**Calculated longitudinal speed of sound and maximum zone-centre phonon frequency without LO shift for crystals that contain boron**

Below are 10 crystals that contain boron with their longitudinal speed of sound and maximum zone-centre phonon frequency without LO shift. All values were calculated with r2SCAN using VASP 6.6.1.

```
crystal  structure  longitudinal speed of sound (km/s)  max. phonon at Γ, no LO shift (cm⁻¹)
InBP2          R3m                                 6.1                                   731
GaBSb2       P-4m2                                 4.9                                   527
AlB3Sb4       Amm2                                 5.5                                   584
B2SbAs       P-4m2                                 6.8                                   680
AlB3As4       Amm2                                 7.0                                   677
BaB6         Pm-3m                                 8.8                                  1111
AlB3P4        Amm2                                10.0                                   747
HfB      rock salt                                 5.2                                   455
BN        wurtzite                                16.3                                  1143
AlB3N4        Amm2                                13.4                                  1083
```

The highest longitudinal speed of sound belongs to BN and the lowest longitudinal speed of sound to GaBSb2. The longitudinal speed of sound and the maximum zone-centre phonon frequency without LO shift broadly move together: crystals with a higher longitudinal speed of sound generally have a higher maximum zone-centre phonon frequency without LO shift. Compare AlB3As4 with InBP2: the longitudinal speed of sound is 7.0 km/s against 6.1 km/s, so higher for AlB3As4, while the maximum zone-centre phonon frequency without LO shift of AlB3As4 is lower, 677 cm⁻¹ against 731 cm⁻¹. Splitting the table, the 3 crystals that contain antimony give a mean longitudinal speed of sound of 5.7 km/s, and the rest give 9.5 km/s.